A survey of shear modulus, density and elastic constant C44 in crystals of space group I-42m

The table below lists the calculated shear modulus, density and elastic constant C44 of 8 crystals of space group I-42m. All values were obtained with PBEsol in the unnamed code.

```
crystal	shear modulus (GPa)	density (g/cm³)	C44 (GPa)
TlCd2AgSe4	14	6.26	20.1
CdAu2SnTe4	14	7.26	20.3
CdAu2GeTe4	15	7.31	21.8
CdAu2SiTe4	16	7.19	23.6
MgCu2GeTe4	20	5.47	26.0
Mg2InCuS4	21	3.41	30.2
Al2CuAgS4	27	3.80	35.1
Cu3PS4	37	4.33	51.5
```

The table points to an inverse tendency: the density mostly declines as the shear modulus grows. The tendency does not hold everywhere. For Cu3PS4, the shear modulus is 37 GPa, above the 21 GPa of Mg2InCuS4, but the density of Cu3PS4, 4.33 g/cm³, is higher than that of Mg2InCuS4, 3.41 g/cm³. Averaged over the 3 crystals that contain sulfur, the density is 3.85 g/cm³. For the remainder, the average is 6.70 g/cm³. It should be kept in mind that such calculations say nothing about whether every one of these crystals can be synthesised. Some are known only as theoretical structures.